### Sheets that contain selenium: ionisation energy, electron affinity and band gap

This table brings together 9 sheets that contain selenium and reports their ionisation energy, electron affinity and band gap, which we compute with PBEsol+D3(BJ) in GPAW 26.7.0. All calculations start from structures that r2SCAN+D3(BJ) had already relaxed.

| crystal | form | ionisation energy (eV) | electron affinity (eV) | band gap (eV) |
|---|---|---|---|---|
| As2Se3 | 2 layers | 4.91 | 4.272 | 0.641 |
| Bi2Se3 | 2 layers | 5.52 | 4.961 | 0.558 |
| AlSe | 4 layers | 4.88 | 3.670 | 1.214 |
| In2SeS | 2 layers | 5.86 | 4.674 | 1.185 |
| GeAsSe | single layer | 5.43 | 3.471 | 1.959 |
| Ga3InSe4 | 2 layers | 5.39 | 4.097 | 1.290 |
| SnSe2 | 4 layers | 5.99 | 5.337 | 0.652 |
| Sn3Se2S4 | 2 layers | 6.17 | 5.278 | 0.894 |
| GaIn5Se4S2 | single layer | 6.00 | 4.500 | 1.497 |

A larger electron affinity usually goes with a higher ionisation energy, although the trend is not strict. Compare As2Se3 with GeAsSe: the electron affinity of As2Se3, 4.272 eV, exceeds that of GeAsSe, 3.471 eV, yet the ionisation energy of As2Se3, 4.91 eV, is lower than the 5.43 eV of GeAsSe.